A table of crystals of space group P2_1 that contain oxygen with their band gaps

The table lists 7 crystals of space group P2_1 that contain oxygen with their band gaps, calculated with LDA in Quantum ESPRESSO. Before these calculations, the crystal structures had been relaxed with r2SCAN. The mean atomic mass is not a result of the calculations. It follows from the formula.

```
crystal  mean atomic mass (u)  band gap (eV)
ZrHfO4                     56          3.658
HfNbNO3                    56          2.497
VWO4                       50          0.000
WMoO6                      47          1.384
ZrTiO4                     34          2.498
ZrSiO4                     31          2.325
Na2PHO4                    18          4.837
```

The mean atomic mass and the band gap vary here without a clear connection. Na2PHO4 has the largest band gap in the table, 4.837 eV, and VWO4 the smallest, 0.000 eV.